Mean nearest-neighbour distance and density for a set of crystals of space group Pna2_1

Calculations with PET-OMat-S in UPET were carried out for 12 crystals of space group Pna2_1, and the resulting mean nearest-neighbour distance and density are tabulated below. No calculation is needed for the mean atomic mass, which is determined by the formula of each crystal.

```
crystal  mean nearest-neighbour distance (Å)  density (g/cm³)  mean atomic mass (u)
CdSb2                                 2.8523            5.256                   119
CdAs2                                 2.5198            5.064                    87
MgSiAs2                               2.4344            3.469                    51
CdP2                                  2.3154            4.024                    58
WMoC                                  2.1119           12.842                    97
TiWC                                  2.1048           10.671                    81
ZnSnN2                                2.0745            6.315                    53
CdGeN2                                1.9772            6.507                    53
InAlN2                                1.9708            5.402                    42
ScAlN2                                1.9463            3.358                    25
NaAlO2                                1.9170            2.673                    20
ZnSiN2                                1.8287            4.769                    30
```

The largest mean nearest-neighbour distance in the table is found for CdSb2, at 2.8523 Å, and the smallest mean nearest-neighbour distance for ZnSiN2, at 1.8287 Å. A tendency can be seen in the table: where the mean nearest-neighbour distance is larger, the mean atomic mass is usually higher too. The trend does not hold for MgSiAs2 and TiWC: although MgSiAs2 has the larger mean nearest-neighbour distance of the two (2.4344 Å against 2.1048 Å), its mean atomic mass of 51 u is lower than the 81 u of TiWC. Along CdP2 2.3154 Å, CdAs2 2.5198 Å, CdSb2 2.8523 Å, where one element moves down its group while the rest is kept fixed, the mean nearest-neighbour distance increases steadily. A similar mean nearest-neighbour distance does not guarantee a similar mean atomic mass. For WMoC and ZnSnN2, the mean nearest-neighbour distance is 2.1119 Å and 2.0745 Å, but the mean atomic mass is 97 u and 53 u.